The table below lists the band gap and effective hole mass of 7 crystals that contain arsenic, calculated with MS2 in VASP 6.6.1. All calculations used structures that had previously been relaxed with PBEsol. No calculation is involved in the mean atomic mass, which is fixed by the chemical formula.

```
crystal,band gap (eV),mean atomic mass (u),hole mass (mₑ)
As2Se5 (Fdd2),1.83,77.81,1.048
Al5As4P (I-4m2),1.79,46.56,0.305
Al4SbAs3 (I-42m),1.51,56.81,0.268
B5As2P3 (R3m),1.44,29.68,0.291
MgGeAs2 (Pna2_1),1.30,61.69,0.246
AlGaInAs3 (Imm2),0.93,72.72,0.149
Al7GaSb4As4 (Cm),0.81,65.33,0.257
```

The band gap ranges from 0.81 eV for Al7GaSb4As4 to 1.83 eV for As2Se5. The data suggest that band gap and effective hole mass are linked, in the sense that a larger effective hole mass is mostly found together with a larger band gap. Against this tendency, Al4SbAs3 has a larger band gap than B5As2P3 (1.51 eV and 1.44 eV) but a smaller effective hole mass (0.268 mₑ and 0.291 mₑ).